For 8 crystals of space group R3m, the densities of states near the Fermi level given below were obtained from LDA calculations carried out in Elk. All values refer to crystal structures that had been relaxed with r2SCAN in an earlier step. No calculation is needed for the mean atomic mass, which follows from the composition given by the formula.

| crystal | mean atomic mass (u) | DOS within 0.2 eV of the Fermi level (states/eV per atom) |
|---|---|---|
| InBSb2 | 92.29 | 0.191 |
| TiN | 30.94 | 0.210 |
| TiTaCN | 63.71 | 0.340 |
| ZrHf2N2 | 95.24 | 0.410 |
| ZrVCN | 42.05 | 0.458 |
| TiRuCN | 43.74 | 0.638 |
| CrMoSiC | 47.01 | 0.862 |
| NbMoSiC | 57.24 | 0.864 |

Within this set, the mean atomic mass gives no useful indication of the density of states near the Fermi level. NbMoSiC and InBSb2 mark the two ends of the density of states near the Fermi level range, at 0.864 states/eV per atom and 0.191 states/eV per atom respectively.